Tin-doped crystals: change in volume per atom and distance to the site's neighbours

The table below lists the change in volume per atom and distance to the site's neighbours of 9 tin-doped crystals, all calculated with LDA in CP2K.

```
crystal      crystal structure                      defect  change in volume (%)  mean distance to neighbours (Å)
In3AsP2                   Pmm2  Sn-doped, cell of 24 atoms                 2.534                             2.71
Al2Ni                CdI2 type  Sn-doped, cell of 27 atoms                 2.470                             2.55
Si3Ge2C                   P3m1  Sn-doped, cell of 24 atoms                 2.291                             2.44
Si11Ge3                     Cm  Sn-doped, cell of 28 atoms                 1.600                             2.52
CdTe                  wurtzite  Sn-doped, cell of 36 atoms                 1.548                             3.01
GaIn2SbAs2                P3m1  Sn-doped, cell of 24 atoms                 1.076                             2.63
AlAs               zinc blende  Sn-doped, cell of 54 atoms                 0.604                             2.59
Ge2BiSb3Te8                 P1  Sn-doped, cell of 28 atoms                 0.397                             3.08
ZnCu2SiTe4               I-42m  Sn-doped, cell of 32 atoms                -0.093                             2.55
```

As far as this table goes, knowing the change in volume per atom of a crystal tells one little about its distance to the site's neighbours.